**Computed surface energy and mean nearest-neighbour distance for films with (11-20) faces that contain carbon**

Listed here are 6 films with (11-20) faces that contain carbon with their surface energy and mean nearest-neighbour distance, calculated with PET-OMat-S in UPET.

| crystal | crystal structure | film | surface energy (J/m²) | mean nearest-neighbour distance (Å) |
|---|---|---|---|---|
| HfWC(11-20) | P3m1 | 6.2 Å | 2.791 | 2.10 |
| Ti3NbAl2C2(11-20) | P3m1 | 4.6 Å | 2.373 | 2.22 |
| SiC(11-20) | P-6m2 | 6.2 Å | 2.058 | 1.69 |
| SiC3(11-20) | R3m | 7.1 Å | 1.953 | 1.59 |
| MoSiC2(11-20) | R3m | 6.2 Å | 1.884 | 1.88 |
| TaAlSiC(11-20) | R3m | 7.6 Å | 1.688 | 2.14 |

The mean nearest-neighbour distance is largest for Ti3NbAl2C2(11-20) and smallest for SiC3(11-20). The surface energy shows no clear trend with the mean nearest-neighbour distance.